### Crystals that contain silver and their Poisson's ratio and elastic constant C11

We calculated the Poisson's ratio and elastic constant C11 of 10 crystals that contain silver with PBEsol, using the unnamed plane-wave code, and the results are listed below.

\begin{tabular}{lrrr}
\hline
crystal & structure & Poisson's ratio & C11 (GPa) \\
\hline
Ti3Co4Ag & R-3m & 0.3891 & 293 \\
AlGaAg2O4 & R-3m & 0.3461 & 271 \\
Al5AgWMo & P4/mmm & 0.2461 & 248 \\
TiGaAgRu & I-4m2 & 0.4089 & 207 \\
Zn2AlAgO4 & I-42m & 0.4038 & 175 \\
InCu4Ag & F-43m & 0.3489 & 173 \\
Al3Ag & I4/mmm & 0.3715 & 156 \\
TiZnCuAgS4 & I-4 & 0.4054 & 99 \\
Mg2InAgS4 & I-42m & 0.3722 & 74 \\
AlAgSiSe4 & I-4 & 0.2700 & 56 \\
\hline
\end{tabular}

We do not see any clear link between elastic constant C11 and Poisson's ratio for these crystals. The Poisson's ratio ranges from 0.2461 for Al5AgWMo up to 0.4089 for TiGaAgRu. Averaged over the 3 crystals that contain titanium, the Poisson's ratio is 0.4011, compared with 0.3369 for the rest.